## Mean nearest-neighbour distance and minimum direct gap for crystals that contain oxygen

For each of 14 crystals that contain oxygen, the mean nearest-neighbour distance and minimum direct gap were calculated using optB88-vdW as implemented in CP2K, and the results are collected in the following table.

```
crystal            structure  mean nearest-neighbour distance (Å)  minimum direct gap (eV)
Al2O3                   R-3c                               1.8683                     6.07
ZrO2                I4_1/amd                               2.0852                     4.13
SrZrO3      cubic perovskite                               2.2600                     3.66
ZrHf3O8                 Cmmm                               2.1831                     3.53
Sr2ZrO4               I4/mmm                               2.1844                     3.38
YCuO2                   R-3m                               1.9564                     2.79
LiIO3                   P6_3                               1.9483                     2.76
PbTiO3              P6_3/mmc                               2.1027                     2.02
WO3                     Cmcm                               1.8002                     1.73
GaInO3                    R3                               2.0218                     1.42
Ba3HfSn2O9            P4/mmm                               2.2677                     1.38
CuRhO2                  R-3m                               1.9190                     1.04
Ti2CO2                 I-4m2                               1.8844                     0.97
Sr3CdO4                Pm-3m                               2.5432                     0.61
```

Within this set, the minimum direct gap shows no systematic dependence on the mean nearest-neighbour distance. SrZrO3 and Ba3HfSn2O9 have almost the same mean nearest-neighbour distance (2.2600 Å and 2.2677 Å) but clearly different values of minimum direct gap (3.66 eV and 1.38 eV).